**Elastic constant C12 and elastic constant C13 of crystals of space group P4/mmm**

The table below lists the elastic constant C12 and elastic constant C13 of 8 crystals of space group P4/mmm, all calculated with r2SCAN in the unnamed code.

```
crystal,C12 (GPa),C13 (GPa)
MgZr2IN3,120.17,34.1
Al5CuRuW,136.59,100.0
Ca2Ti2O5,168.75,71.9
AlCo2Mo,105.17,160.3
TiInN2,122.63,157.6
InAlN2,59.33,157.6
CaCdO2,176.90,0.6
GaPb2SbO6,111.45,108.8
```

In the elastic constant C13 column the two ends are AlCo2Mo and CaCdO2: AlCo2Mo has the highest elastic constant C13 with 160.3 GPa, and CaCdO2 the lowest elastic constant C13 with 0.6 GPa. If you compare two crystals from the table, the one with the higher elastic constant C12 usually has the lower elastic constant C13. An example that breaks the trend is Al5CuRuW, which has a higher elastic constant C12 than MgZr2IN3 (136.59 GPa and 120.17 GPa) but an elastic constant C13 that is higher (100.0 GPa and 34.1 GPa). Of the crystals in the table, 3 contain aluminium. Their mean elastic constant C13 is 139.3 GPa, while the others have a mean of 74.6 GPa.